For 8 crystals of three elements, the shear modulus, density of states near the Fermi level, bulk modulus and density were calculated with r2SCAN using the unnamed plane-wave code, and the results are collected below.

| crystal | shear modulus (GPa) | DOS within 0.2 eV of the Fermi level (states/eV per atom) | bulk modulus (GPa) | density (g/cm³) |
|---|---|---|---|---|
| TaW2C3 (P-6m2) | 239 | 0.3 | 365.70 | 15.06 |
| TaW2N3 (R32) | 199 | 0.5 | 385.50 | 15.76 |
| ZrV3N4 (Pm-3m) | 173 | 0.8 | 300.80 | 6.46 |
| AgRh2Ru (P3m1) | 77 | 1.3 | 218.01 | 11.85 |
| ZrTaSi2 (R-3m) | 64 | 0.5 | 138.93 | 7.49 |
| FeCo2Pb (Heusler) | 58 | 0.2 | 159.98 | 11.28 |
| AlRu2W (Heusler) | 56 | 1.0 | 275.18 | 12.14 |
| KTiS2 (P-3m1) | 37 | 0.7 | 61.22 | 3.03 |

TaW2C3 has the highest shear modulus in the table, at 239 GPa, and KTiS2 the lowest, at 37 GPa. The bulk modulus mostly rises along with the shear modulus. ZrTaSi2 does not fit this tendency. Its shear modulus is higher than that of AlRu2W (64 GPa against 56 GPa), yet its bulk modulus is lower (138.93 GPa against 275.18 GPa).